In this example, MACE and MACE-MPA-0 were used to calculate the mean nearest-neighbour distance and density for 7 crystals that contain technetium, and the results are collected in the table below. The column with the mean atomic mass is worked out from the formula and is not an output of the calculations.

| crystal | mean nearest-neighbour distance (Å) | mean atomic mass (u) | density (g/cm³) |
|---|---|---|---|
| CoTc3 (Imm2) | 2.5975 | 87.5 | 10.8 |
| CoTc3 (Cu3Au type) | 2.6726 | 87.5 | 10.8 |
| Co3Tc (Cu3Au type) | 2.5377 | 68.4 | 9.9 |
| TcN (Pm-3m) | 2.0254 | 55.5 | 8.4 |
| ReTcB4 (C2/m) | 1.9526 | 54.4 | 10.0 |
| AgTcO4 (I4_1/a) | 1.8805 | 44.8 | 5.0 |
| CoTc (C2/m) | 2.5396 | 78.0 | 10.4 |

As a general pattern, the mean nearest-neighbour distance tends to be larger where the mean atomic mass is higher. Some crystals may not follow it.